### Distance to the site's neighbours and change in volume per atom computed for point defects in crystals that contain silver

The following data cover 14 point defects in crystals that contain silver. For each crystal they give the distance to the site's neighbours and change in volume per atom, calculated with r2SCAN in the unnamed plane-wave code.

```
crystal     crystal structure                                           defect  mean distance to neighbours (Å)  change in volume (%)
CdAg2SiS4              Pmn2_1                       Se-doped, cell of 32 atoms                             2.27                 0.898
In2Ag2Se3S                 C2                       Zn-doped, cell of 32 atoms                             2.43                −1.854
AgInTe2                 I-42d                        P-doped, cell of 32 atoms                             2.48                −2.405
NiCu2Ag                P2_1/m                                           25% Li                             2.58                 1.151
In3AgP2Te2              P-4m2                                         12.5% Ge                             2.60                 0.490
ZnAg2SiTe4                I-4                       Ga-doped, cell of 40 atoms                             2.63                 0.136
Zn2GaAgSe4              I-42m                       Cl-doped, cell of 32 atoms                             2.66                 1.183
InCdAgSe3                  Cm                       Au-doped, cell of 36 atoms                             2.67                −0.723
TiAg                   P4/nmm                        V-doped, cell of 32 atoms                             2.85                −0.770
AgAu3              Cu3Au type                       Cu-doped, cell of 32 atoms                             2.86                −0.907
Mg4Ag3Au                Im-3m                       Cd-doped, cell of 32 atoms                             2.89                 0.323
Ag                   P6_3/mmc                       Sn-doped, cell of 36 atoms                             2.94                 0.739
CuAg5Sn2                   Pm  20% Au, +0.8% biaxial strain in the (001) plane                             2.95                 0.022
In7Ag4Bi                 Amm2                                         3.57% Cd                             3.39                −0.272
```

Knowing the distance to the site's neighbours of a crystal in this table says little about its change in volume per atom.